**Table of change in volume per atom and distance to the site's neighbours for point defects in crystals that contain sulfur**

Below are PBE+D3(BJ) values of change in volume per atom and distance to the site's neighbours for 9 point defects in crystals that contain sulfur, all calculated with GPAW 26.7.0.

| crystal | crystal structure | defect | change in volume (%) | mean distance to neighbours (Å) |
|---|---|---|---|---|
| CuBiSCl2 | Cmcm | 16.7% Br | 3.15 | 2.66 |
| W4TeS7 | P3m1 | 8.33% Bi | 3.54 | 2.69 |
| TiS3 | P2_1/m | 16.7% Cl, +0.75% biaxial strain in the (001) plane | -0.11 | 2.43 |
| W3MoSe4S4 | P-6m2 | 25% P | -2.00 | 2.42 |
| Mo2SeS3 | P-3m1 | I-doped, cell of 36 atoms | 0.99 | 2.77 |
| MoS2 | P6_3/mmc | 6.25% As, +2% biaxial strain in the (0001) plane | -1.35 | 2.53 |
| Hf2TeSe2S | P3m1 | 11.1% Cl | 0.21 | 2.71 |
| Ga4Se3S | P3m1 | 6.25% Pb | 2.30 | 2.75 |
| Zr2Sn2SeS7 | P3m1 | 25% Sb | 0.42 | 2.62 |

I-doped Mo2SeS3 has the largest distance to the site's neighbours (2.77 Å) and W3MoSe4S4 with 25% P the smallest distance to the site's neighbours (2.42 Å). The distance to the site's neighbours is usually larger where the change in volume per atom is larger. Exceptions exist. One is W4TeS7 with 8.33% Bi, whose change in volume per atom of 3.54 % is larger than the 0.99 % of I-doped Mo2SeS3, while its distance to the site's neighbours of 2.69 Å is smaller than the 2.77 Å of I-doped Mo2SeS3. The same kind of exception is seen for CuBiSCl2 with 16.7% Br relative to Hf2TeSe2S with 11.1% Cl. The change in volume per atom of CuBiSCl2 with 16.7% Br is larger at 3.15 % versus 0.21 %, yet its distance to the site's neighbours of 2.66 Å is smaller than the 2.71 Å found for Hf2TeSe2S with 11.1% Cl.